The table below lists the density, mean nearest-neighbour distance and density of states near the Fermi level of 11 crystals that contain tantalum, all calculated with vdW-DF-cx in SIESTA.

| crystal | structure | density (g/cm³) | mean nearest-neighbour distance (Å) | DOS within 0.2 eV of the Fermi level (states/eV per atom) |
|---|---|---|---|---|
| TaRh3 | Cu3Au type | 14.14 | 2.7296 | 0.5 |
| TaWSi | P3m1 | 13.20 | 2.5658 | 0.6 |
| HfTiTa2Si4 | R3m | 8.44 | 2.5652 | 0.6 |
| TaNbP2 | P4/mmm | 8.68 | 2.5213 | 0.7 |
| TaGe | zinc blende | 8.66 | 2.5089 | 0.8 |
| TaPtSnS6 | P3m1 | 6.31 | 2.4871 | 0.2 |
| TaS2 | P6_3/mmc | 7.13 | 2.4724 | 0.8 |
| Ta2PdS6 | C2/m | 6.49 | 2.4111 | 0.1 |
| Ba2TiTaO6 | P4/mmm | 7.52 | 2.1710 | 0.2 |
| Sr2TaFeO6 | P4/mmm | 6.81 | 2.0983 | 0.3 |
| TaSiC2 | R3m | 7.81 | 1.9703 | 0.4 |

As a general tendency, where the density is higher, the mean nearest-neighbour distance is larger too. Compare TaSiC2 with TaPtSnS6: TaSiC2 has the higher density, 7.81 g/cm³ as against 6.31 g/cm³, and yet its mean nearest-neighbour distance (1.9703 Å) is smaller than that of TaPtSnS6 (2.4871 Å). Looking down the mean nearest-neighbour distance column, the values run from 1.9703 Å for TaSiC2 up to 2.7296 Å for TaRh3.